Calculated change in volume per atom, maximum gap near the Fermi level and distance to the site's neighbours across germanium-doped crystals

The values of change in volume per atom, maximum gap near the Fermi level and distance to the site's neighbours in the table come from PBE calculations in VASP 6.6.1 on 6 germanium-doped crystals.

| crystal | crystal structure | defect | change in volume (%) | max. gap near the Fermi level (eV) | mean distance to neighbours (Å) |
|---|---|---|---|---|---|
| Al3Ga4As7 | Cm | Ge-doped, cell of 28 atoms | 1.2 | 0.380 | 2.5503 |
| Al4SbAsP2 | P-42m | Ge-doped, cell of 32 atoms | 1.0 | 0.350 | 2.4938 |
| B3SbAs2 | Cm | Ge-doped, cell of 36 atoms | -0.1 | 0.916 | 2.1298 |
| Al3GaO6 | R-3 | Ge-doped, cell of 40 atoms | 1.3 | 3.043 | 2.0901 |
| SiPbC2 | P-4m2 | Ge-doped, cell of 32 atoms | 1.0 | 0.883 | 2.0419 |
| GaAlN2 | P3m1 | Ge-doped, cell of 48 atoms | 1.2 | 2.110 | 1.9592 |

The table places Ge-doped Al3Ga4As7 at the top in distance to the site's neighbours, with 2.5503 Å, and Ge-doped GaAlN2 at the bottom, with 1.9592 Å. A larger distance to the site's neighbours tends to go with a smaller maximum gap near the Fermi level in this set. One exception involves Ge-doped Al3Ga4As7 and Ge-doped Al4SbAsP2. The distance to the site's neighbours of Ge-doped Al3Ga4As7 is larger (2.5503 Å against 2.4938 Å), but its maximum gap near the Fermi level is larger (0.380 eV against 0.350 eV).